### Results for crystals that contain germanium: minimum direct gap and formation energy

The table lists the minimum direct gap and formation energy of 12 crystals that contain germanium, calculated with PBE in GPAW 26.7.0. The mean atomic mass is not a result of the calculations but follows from the formula.

| crystal | structure | mean atomic mass (u) | minimum direct gap (eV) | formation energy (eV/atom) |
|---|---|---|---|---|
| Ca6SiGeO2 | Imm2 | 37.3 | 0.178 | -1.5041 |
| ZrGeO4 | P2/c | 38.0 | 3.414 | -2.4272 |
| GeSn5N8 | I-4 | 55.6 | 0.273 | 0.3247 |
| ZrSiGeS6 | P2 | 42.7 | 1.382 | -0.5551 |
| Cs2GePbCl6 | P4/mmm | 75.8 | 1.359 | -1.4594 |
| HfTi2GeO8 | Cm | 39.6 | 2.546 | -2.7359 |
| SiGe2SnO8 | Cmm2 | 35.0 | 1.397 | -1.7797 |
| Sr2Si2GeO8 | P4bm | 33.2 | 3.392 | -2.5738 |
| GeO2 | I4_1/amd | 34.9 | 2.452 | -1.5455 |
| GeO2 | Pa-3 | 34.9 | 0.734 | -1.3793 |
| HfGeO4 | I4_1md | 52.5 | 1.758 | -2.4345 |
| Si5GeSn2 | Pm | 56.3 | 0.409 | 0.0970 |

No crystal in the table exceeds the minimum direct gap of ZrGeO4 (3.414 eV), and none falls below that of Ca6SiGeO2 (0.178 eV). Crystals with a higher formation energy tend to have a smaller minimum direct gap. An exception is ZrSiGeS6: its formation energy is higher than that of Ca6SiGeO2 (-0.5551 eV/atom against -1.5041 eV/atom), yet its minimum direct gap is larger (1.382 eV against 0.178 eV). A further exception is ZrGeO4. Its formation energy of -2.4272 eV/atom is higher than that of HfTi2GeO8 (-2.7359 eV/atom), yet its minimum direct gap of 3.414 eV is larger than the 2.546 eV of HfTi2GeO8. For the 3 crystals that contain tin, the minimum direct gap averages 0.693 eV. The remaining crystals average 1.913 eV.